**Computed elastic constant C12 and effective electron mass for crystals of space group P6_3/mmc**

The table below lists the calculated elastic constant C12 and effective electron mass of 11 crystals of space group P6_3/mmc. All values were obtained with PBEsol in the unnamed code.

```
crystal    C12 (GPa)  electron mass (mₑ)
Rb3Cr2Cl9          9               2.029
Rb3Mo2Cl9          9               2.100
Rb3W2Cl9           9               5.756
AlAuS2            40               0.294
NaLiS2            43               0.819
LiYO2             63               0.496
LuAuO2            68               0.606
GaCuO2            87               0.473
C                107               0.375
Zn2AlInO5        135               0.246
Hf2SN2           167               0.438
```

In general, the effective electron mass is smaller where the elastic constant C12 is higher, although the trend is not strict. The trend does not hold for LuAuO2 and AlAuS2. Although the elastic constant C12 of LuAuO2, 68 GPa, is higher than that of AlAuS2, 40 GPa, its effective electron mass is larger, at 0.606 mₑ against 0.294 mₑ.